For 9 hafnium interstitials, maximum shift of a host atom and defect formation energy were calculated with PET-OMat-S, using UPET 0.3.1.

| crystal | crystal structure | defect | max. shift of a host atom (Å) | defect formation energy (eV) |
|---|---|---|---|---|
| ZrHfCN | R3m | Hf interstitial, cell of 29 atoms | 0.518 | 10.9 |
| ZrHf4C5 | C2/m | Hf interstitial, cell of 31 atoms | 0.512 | 10.0 |
| HfPtSi | Pnma | Hf interstitial, cell of 25 atoms | 2.067 | 7.9 |
| Ba2ZrHfO6 | Fm-3m | Hf interstitial, cell of 41 atoms | 0.603 | 7.6 |
| HfGe2 | Cmcm | Hf interstitial, cell of 31 atoms | 0.518 | 5.0 |
| Hf | fcc | Hf interstitial, cell of 28 atoms | 1.261 | 3.9 |
| HfAgGe | I4/mmm | Hf interstitial, cell of 31 atoms | 3.437 | 3.1 |
| YZr2Hf | P3m1 | Hf interstitial, cell of 49 atoms | 2.344 | 2.8 |
| HfPtBi | I4mm | Hf interstitial, cell of 28 atoms | 1.636 | 1.5 |

The largest maximum shift of a host atom belongs to the Hf interstitial in HfAgGe (3.437 Å), the smallest to the Hf interstitial in ZrHf4C5 (0.512 Å). Where the defect formation energy is higher, the maximum shift of a host atom is usually smaller. The trend fails for the Hf interstitial in HfPtSi against the Hf interstitial in HfGe2. Defect formation energy: 7.9 eV and 5.0 eV. Maximum shift of a host atom: 2.067 Å and 0.518 Å. So the Hf interstitial in HfPtSi has the higher defect formation energy, yet its maximum shift of a host atom is larger.

Neutral defects only. Atoms are exchanged with the pure elements.